### Mean nearest-neighbour distance, elastic constant C33 and Young's modulus across crystals that contain silicon

What the table holds is the mean nearest-neighbour distance, elastic constant C33 and Young's modulus of 15 crystals that contain silicon, and every value comes from a MACE-MPA-0 calculation run in MACE 0.3.16.

| crystal | structure | mean nearest-neighbour distance (Å) | C33 (GPa) | Young's modulus (GPa) |
|---|---|---|---|---|
| SrSi2 | P6/mmm | 2.714 | 71 | 45.98 |
| Sc2ZnSiO6 | P-6m2 | 1.880 | 88 | 90.75 |
| Si3Sn5 | P3m1 | 2.608 | 92 | 45.03 |
| HfSi3PbO9 | P-6c2 | 1.745 | 185 | 124.43 |
| Ni3IrSi8 | P4/mmm | 2.369 | 226 | 126.20 |
| TiNbSi4 | I4/mmm | 2.580 | 248 | 185.45 |
| La2CdSiO6 | R-3 | 1.981 | 253 | 107.41 |
| Hf3Co3Si2Ge | P-6 | 2.518 | 269 | 238.38 |
| Co3W3SiGe2 | P-6 | 2.379 | 283 | 237.63 |
| CoWSi2Ge2 | P4/mmm | 2.520 | 305 | 231.13 |
| NdMn6Si6 | P6/mmm | 2.477 | 350 | 192.30 |
| TaMo3Si4Ge4 | I4mm | 2.639 | 388 | 330.28 |
| Hf2SiSnO8 | I-4m2 | 1.855 | 418 | 144.94 |
| Ir3RuSi3Ge | R3 | 2.507 | 431 | 273.98 |
| Si3N4 | P6_3/m | 1.742 | 502 | 323.76 |

On the whole, Young's modulus and elastic constant C33 go up together, in the sense that crystals whose Young's modulus is higher mostly have a higher elastic constant C33. One exception is Hf3Co3Si2Ge against Hf2SiSnO8: Hf3Co3Si2Ge has the higher Young's modulus (238.38 GPa against 144.94 GPa), yet its elastic constant C33 is lower, 269 GPa against 418 GPa. Nothing in the table has an elastic constant C33 above that of Si3N4, 502 GPa, or below that of SrSi2, 71 GPa.